For 7 films that contain copper, the mean nearest-neighbour distance, surface energy, ionisation energy and minimum direct gap were computed with PBE using Quantum ESPRESSO 7.5, and the results are given in the table.

<table>
<tr><th>crystal</th><th>crystal structure</th><th>film</th><th>mean nearest-neighbour distance (Å)</th><th>surface energy (J/m²)</th><th>ionisation energy (eV)</th><th>minimum direct gap (eV)</th></tr>
<tr><td>RbCuTe(100)</td><td>P4/nmm</td><td>7.1 Å</td><td>2.88</td><td>0.10</td><td>3.012</td><td>0.895</td></tr>
<tr><td>CuAuI2(11-20)</td><td>P3m1</td><td>6.7 Å</td><td>2.61</td><td>−0.03</td><td>5.225</td><td>1.701</td></tr>
<tr><td>BaCuP(11-20)</td><td>P6_3/mmc</td><td>6.3 Å</td><td>2.59</td><td>0.69</td><td>3.192</td><td>0.458</td></tr>
<tr><td>InCuSeS(11-20)</td><td>R3m</td><td>8.0 Å</td><td>2.37</td><td>0.27</td><td>4.798</td><td>0.374</td></tr>
<tr><td>CuCl(10-10)</td><td>wurtzite</td><td>16.6 Å</td><td>2.29</td><td>−0.13</td><td>5.152</td><td>0.911</td></tr>
<tr><td>Cu3AgO2(0001)</td><td>R-3m</td><td>9.4 Å</td><td>1.93</td><td>0.18</td><td>5.365</td><td>0.990</td></tr>
<tr><td>GaCuO2(11-20)</td><td>P6_3/mmc</td><td>7.6 Å</td><td>1.88</td><td>0.90</td><td>4.780</td><td>0.581</td></tr>
</table>

At 1.701 eV, CuAuI2(11-20) has the largest minimum direct gap in the table, and InCuSeS(11-20), at 0.374 eV, has the smallest. A larger minimum direct gap tends to go with a lower surface energy, although the relation is not strict. Compared with InCuSeS(11-20), GaCuO2(11-20) has a larger minimum direct gap (0.581 eV versus 0.374 eV) but a higher surface energy (0.90 J/m² versus 0.27 J/m²), contrary to the general pattern.